Each row gives one of 11 crystals that contain bismuth. The columns hold the bulk modulus, mean nearest-neighbour distance and Debye temperature, as calculated with PET-MAD-S 1.6 in UPET.

\begin{tabular}{lrrrr}
\hline
crystal & structure & bulk modulus (GPa) & mean nearest-neighbour distance (Å) & elastic Debye temperature (K) \\
\hline
TiCrBi2O8 & I-4 & 124 & 1.853 & 350.9 \\
Sc2BiF9 & Cmmm & 81 & 2.048 & 379.7 \\
AlGa3Bi2SbP & Cm & 50 & 2.527 & 244.3 \\
AlGa2InBiSbAs2 & Pm & 52 & 2.539 & 248.5 \\
Ga2In2BiSbP2 & P3m1 & 47 & 2.582 & 210.2 \\
In2CuBiSe2 & I-4m2 & 49 & 2.598 & 187.1 \\
Hg2GeSnBi3P & P1 & 33 & 2.599 & 126.8 \\
AlGa3BiSb3 & Pmm2 & 47 & 2.674 & 234.7 \\
AlInBi2 & P-4m2 & 41 & 2.808 & 180.9 \\
HgSnBi2 & R3m & 37 & 2.895 & 104.0 \\
Au2Bi & cubic Laves & 114 & 3.005 & 131.9 \\
\hline
\end{tabular}

TiCrBi2O8 has the highest bulk modulus in the table, at 124 GPa. Hg2GeSnBi3P has the lowest, at 33 GPa. Crystals with a higher Debye temperature mostly have a higher bulk modulus as well. The tendency has exceptions. AlGa3BiSb3 has a higher Debye temperature than Au2Bi, at 234.7 K against 131.9 K. Yet its bulk modulus is lower, at 47 GPa against 114 GPa.